Here are 12 crystals of space group P4/nmm that contain silicon. The elastic constant C11, lattice parameter a and shear modulus in each row come from PET-OMat-S calculations run in UPET 0.3.1.

```json
[
  {"crystal": "VSiGe", "C11 (GPa)": 215, "a (Å)": 3.2073, "shear modulus (GPa)": 96.58},
  {"crystal": "WSiGe", "C11 (GPa)": 312, "a (Å)": 3.2823, "shear modulus (GPa)": 129.25},
  {"crystal": "NbSiP", "C11 (GPa)": 304, "a (Å)": 3.4308, "shear modulus (GPa)": 108.56},
  {"crystal": "NbSiAs", "C11 (GPa)": 262, "a (Å)": 3.5139, "shear modulus (GPa)": 94.77},
  {"crystal": "TiVSi", "C11 (GPa)": 189, "a (Å)": 3.5328, "shear modulus (GPa)": 52.16},
  {"crystal": "HfSiS", "C11 (GPa)": 270, "a (Å)": 3.5362, "shear modulus (GPa)": 93.38},
  {"crystal": "ZrSiS", "C11 (GPa)": 264, "a (Å)": 3.5604, "shear modulus (GPa)": 91.76},
  {"crystal": "LiZrSiP", "C11 (GPa)": 230, "a (Å)": 3.5900, "shear modulus (GPa)": 78.36},
  {"crystal": "HfTiSi", "C11 (GPa)": 165, "a (Å)": 3.7694, "shear modulus (GPa)": 56.86},
  {"crystal": "ZrTiSi", "C11 (GPa)": 157, "a (Å)": 3.8060, "shear modulus (GPa)": 54.89},
  {"crystal": "ScTiSi", "C11 (GPa)": 139, "a (Å)": 3.8931, "shear modulus (GPa)": 49.91},
  {"crystal": "GdNiSi", "C11 (GPa)": 155, "a (Å)": 4.0560, "shear modulus (GPa)": 45.43}
]
```

Crystals with a higher elastic constant C11 mostly have a higher shear modulus too. VSiGe and ZrSiS are one counterexample. The elastic constant C11 of ZrSiS (264 GPa) is higher than that of VSiGe (215 GPa), but the shear modulus of ZrSiS (91.76 GPa) is lower than that of VSiGe (96.58 GPa). The shear modulus ranges from 45.43 GPa for GdNiSi up to 129.25 GPa for WSiGe.